The table holds calculated electron affinity, minimum direct gap and ionisation energy for 9 films with (11-20) faces. All runs used r2SCAN in GPAW 26.7.0. All calculations start from structures relaxed with PBE.

```
crystal         crystal structure             film  electron affinity (eV)  minimum direct gap (eV)  ionisation energy (eV)
Li3P(11-20)              P6_3/mmc            6.3 Å                     2.9                    1.319                     4.2
GeTe(11-20)                   R3m           12.7 Å                     4.1                    0.861                     4.9
ScCuS2(11-20)                P3m1            5.6 Å                     3.9                    1.319                     5.1
SiGe(11-20)              wurtzite  5.9 Å, H-capped                     2.8                    2.834                     5.3
GaAs(11-20)              wurtzite           10.1 Å                     3.9                    1.494                     5.4
GaAlAs2(11-20)                R3m            8.1 Å                     4.0                    1.762                     5.5
GaAlP2(11-20)                P3m1            9.7 Å                     3.9                    2.271                     5.9
AlP(11-20)               wurtzite           15.5 Å                     3.7                    2.237                     6.0
Li2ICl(11-20)                R-3m           10.0 Å                     1.8                    4.244                     6.1
```

On the whole, the minimum direct gap follows the ionisation energy: a higher ionisation energy mostly comes with a larger minimum direct gap. Compare GaAlAs2(11-20) with SiGe(11-20): GaAlAs2(11-20) has the higher ionisation energy (5.5 eV versus 5.3 eV), but a minimum direct gap (1.762 eV) that is smaller than that of SiGe(11-20) (2.834 eV). I find the largest minimum direct gap for Li2ICl(11-20) (4.244 eV) and the smallest for GeTe(11-20) (0.861 eV).